Results for crystals of space group Fm-3m: band gaps

This table holds calculated band gaps for 10 crystals of space group Fm-3m. The calculations used PW91 and were run in FLEUR MaX-R8.1. Before these calculations, I relaxed the crystal structures with PBE. The mean atomic mass in the table is not a result of the calculations. It follows from the formula of each crystal.

| crystal | band gap (eV) | mean atomic mass (u) |
|---|---|---|
| Cs2CuAsI6 | 0.00 | 116.6 |
| Cs2CuAsBr6 | 0.23 | 88.4 |
| Cs2LaTlCl6 | 3.87 | 82.2 |
| RbPb2IO6 | 1.92 | 72.3 |
| Sr2HfPbO6 | 2.37 | 65.7 |
| Sr2HfSnO6 | 3.80 | 56.8 |
| Ba2LiOsO6 | 0.00 | 56.8 |
| Rb2SnCl6 | 2.51 | 55.8 |
| Sr2HfGeO6 | 4.16 | 52.2 |
| Cs2SiF6 | 6.92 | 45.3 |

Crystals with a larger band gap mostly have a lower mean atomic mass. Cs2LaTlCl6 does not follow this: its band gap is larger than that of Ba2LiOsO6 (3.87 eV against 0.00 eV), yet its mean atomic mass is higher (82.2 u against 56.8 u). Along Sr2HfGeO6 4.16 eV, Sr2HfSnO6 3.80 eV, Sr2HfPbO6 2.37 eV, where one element moves down its group, the band gap falls step by step.